### Computed volume per atom and density of crystals of space group I4/mmm

This data set holds 14 crystals of space group I4/mmm with their volume per atom and density, all calculated with PBE using VASP.

```
crystal  volume per atom (Å³)  density (g/cm³)
SbS3                     20.6              4.4
YSc2Pt2                  23.5              8.0
SrAlO4                   13.0              3.8
ZrSi2O6                   9.2              4.9
Al3B2N5                   7.5              3.8
W3Mo                     16.4             16.4
HfSi2B4                  11.3              5.8
W                        16.5             18.5
MgCdS4                   23.3              3.1
Be4S                     11.8              1.9
Ga3Cl                    23.0              4.4
Pd2Ru                    14.9             11.6
InTe4                    40.5              5.1
Be2HgN2                  10.1              8.1
```

Of all entries, InTe4 had the largest volume per atom, at 40.5 Å³, and Al3B2N5 the smallest, at 7.5 Å³. No clear connection between the volume per atom and the density appeared in these data. Density is the mean atomic mass over the volume per atom. In the units used here, u and Å³, the result was multiplied by 1.6605 to express it in g/cm³.